Point defects in crystals that contain sulfur: maximum atomic spin moment, change in volume per atom and distance to the site's neighbours

So we have 7 point defects in crystals that contain sulfur. For each, the table shows the maximum atomic spin moment, change in volume per atom and distance to the site's neighbours, calculated with PBE+D3(BJ). The code was VASP.

```
crystal   crystal structure                                                                defect  max. spin moment of an atom (μB)  change in volume (%)  mean distance to neighbours (Å)
Sn4SeS7                  Pm                                            As-doped, cell of 24 atoms                               0.2                 -0.07                            2.741
Sn2SeS3                P3m1                                             N-doped, cell of 24 atoms                               0.5                 -2.16                            2.226
TaFeS4                P-6m2                                                              6.25% Br                               1.5                  2.03                            2.657
VSbS4                 P-6m2                                            Hf-doped, cell of 24 atoms                               1.0                  2.95                            2.538
VS2               CdI2 type                                                              12.5% Sb                               0.7                  2.54                            2.745
VMoSe2S2              P-6m2  Sc-doped, +2.4% biaxial strain in the (0001) plane, cell of 24 atoms                               0.9                 -1.71                            2.504
VW3S8                 P-6m2                                                              16.7% Bi                               0.7                  3.59                            2.798
```

Which crystal has the largest change in volume per atom? That's VW3S8 with 16.7% Bi, at 3.59 %. The smallest belongs to N-doped Sn2SeS3, at -2.16 %. Now compare the change in volume per atom with the distance to the site's neighbours. A larger change in volume per atom mostly comes with a larger distance to the site's neighbours. Here's an exception. The change in volume per atom of Hf-doped VSbS4, 2.95 %, is larger than the -0.07 % of As-doped Sn4SeS7. Even so, the distance to the site's neighbours of Hf-doped VSbS4 is smaller: 2.538 Å, where As-doped Sn4SeS7 has 2.741 Å.